Computed values of formation energy and density of states near the Fermi level for crystals that contain antimony

The following table contains formation energy and density of states near the Fermi level for 9 crystals that contain antimony. The values were calculated with CP2K at the LDA level.

```
crystal,structure,formation energy (eV/atom),DOS within 0.2 eV of the Fermi level (states/eV per atom)
MgAgSb,half-Heusler,-0.25,0.2
AlBiSb2Te6,R3m,-0.19,0.1
Ga2InSbN4,P-42m,-0.10,0.2
GaBSbN,R3m,-0.08,0.1
GaInSb2,C222,0.01,0.4
GaInSbN,P3m1,0.01,0.2
Pb3Sb,Pmmm,0.03,0.5
In4Sb3N,Amm2,0.09,0.3
Al4Sb3As,Cmmm,0.16,0.4
```

Of all entries, the formation energy is highest for Al4Sb3As (0.16 eV/atom) and lowest for MgAgSb (-0.25 eV/atom). Crystals with a higher density of states near the Fermi level tend to have a higher formation energy as well. This tendency is not followed by MgAgSb and GaBSbN. Although MgAgSb has the higher density of states near the Fermi level (0.2 states/eV per atom against 0.1 states/eV per atom), its formation energy is lower (-0.25 eV/atom against -0.08 eV/atom).